### Computed density, bulk modulus and Young's modulus for crystals of space group Pm

Below are the density, bulk modulus and Young's modulus of 9 crystals of space group Pm, obtained from SevenNet-l3i5 calculations in SevenNet.

| crystal | density (g/cm³) | bulk modulus (GPa) | Young's modulus (GPa) |
|---|---|---|---|
| Ti2TaNbO8 | 6.0 | 179.0 | 204.98 |
| HfTa3Mn2Sb2 | 12.4 | 157.3 | 100.75 |
| Hf2Ta3MnSb2 | 13.0 | 153.6 | 124.46 |
| Ni3PtGe4 | 9.5 | 139.9 | 102.98 |
| MnCoBiSb3 | 8.5 | 65.5 | 62.52 |
| Zn7HgSeS7 | 4.6 | 63.5 | 66.70 |
| Si3Ge3Sn2 | 4.5 | 62.5 | 70.43 |
| MgZn7Se8 | 4.8 | 54.5 | 51.96 |
| Mg3CdCo2Te6 | 4.8 | 33.5 | 23.71 |

Ordered by bulk modulus, the crystals fall roughly into the same order of density. Compared with Hf2Ta3MnSb2, Ti2TaNbO8 has a higher bulk modulus (179.0 GPa against 153.6 GPa) but a lower density (6.0 g/cm³ against 13.0 g/cm³), contrary to the trend.

Not all of these crystals need be realizable, since calculations of this kind do not address synthesis, and some exist only on paper.